Calculated band gap and density of crystals of space group R3m that contain oxygen

The table lists the band gap and density of 16 crystals of space group R3m that contain oxygen, as calculated with PBEsol in Quantum ESPRESSO.

```
crystal      band gap (eV)  density (g/cm³)
SrCa3Al6O13            3.7            2.760
Al4Cd2S7O              0.9            3.797
LiNbO3                 2.7            3.990
Ca2ZrTiO6              2.9            4.121
Sr3VPO8                3.8            4.562
RbIO3                  2.4            4.855
ZnAl3GaCdO8            2.8            5.277
LiSbSeO                1.3            5.484
LiCd5O3F5              0.8            5.670
Zn6CuO7                0.0            5.767
Al2Cd3O6               0.0            5.926
ZnAlGa3CdO8            2.3            6.002
Ga2Cd3O6               0.0            6.578
MgHgO2                 0.0            7.436
BaPbO3                 0.0            8.297
LiHg5O3F5              0.0            8.582
```

The density ranges from 2.760 g/cm³ for SrCa3Al6O13 to 8.582 g/cm³ for LiHg5O3F5. Crystals with a larger band gap tend to have a lower density. Against the trend, a larger band gap is found for ZnAl3GaCdO8 than for Al4Cd2S7O (2.8 eV and 0.9 eV), whereas the density of ZnAl3GaCdO8 is higher: 5.277 g/cm³, compared with 3.797 g/cm³. A further exception is found for ZnAlGa3CdO8 and LiCd5O3F5: the band gap of ZnAlGa3CdO8 is larger (2.3 eV against 0.8 eV), yet its density is higher (6.002 g/cm³ against 5.670 g/cm³).

It is not shown by calculations of this kind whether all of these crystals can be made, and some of them exist only on paper.